### Formation energy and Debye temperature in a set of crystals of space group R3m that contain nitrogen

The formation energy and Debye temperature shown for the following 9 crystals of space group R3m that contain nitrogen were obtained by calculation, with PBEsol as the method and VASP as the code.

| crystal | formation energy (eV/atom) | elastic Debye temperature (K) |
|---|---|---|
| MgGeN2 | −0.494 | 584 |
| InAlN2 | −0.654 | 524 |
| InBAsN | −0.129 | 447 |
| LiCSN | −0.352 | 233 |
| Ga3In2N5 | −0.307 | 476 |
| GaBN2 | −0.601 | 818 |
| AlBN2 | −1.068 | 1070 |
| Y2ScGaN4 | −1.428 | 532 |
| MgSnN2 | −0.347 | 452 |

At −0.129 eV/atom, the formation energy of InBAsN is the highest in the set. At the other end is Y2ScGaN4, with −1.428 eV/atom. On the whole, the formation energy and the Debye temperature move in opposite directions: a higher formation energy mostly goes with a lower Debye temperature. Compare MgGeN2 with InAlN2: the formation energy is −0.494 eV/atom for MgGeN2 and −0.654 eV/atom for InAlN2, so MgGeN2 has the higher formation energy. Its Debye temperature, however, is higher, 584 K against 524 K. A further case is Ga3In2N5 compared with LiCSN. Although Ga3In2N5 has the higher formation energy (−0.307 eV/atom versus −0.352 eV/atom), its Debye temperature is higher, at 476 K versus 233 K. The 3 crystals that contain indium have a mean formation energy of −0.363 eV/atom, while the others have a mean of −0.715 eV/atom.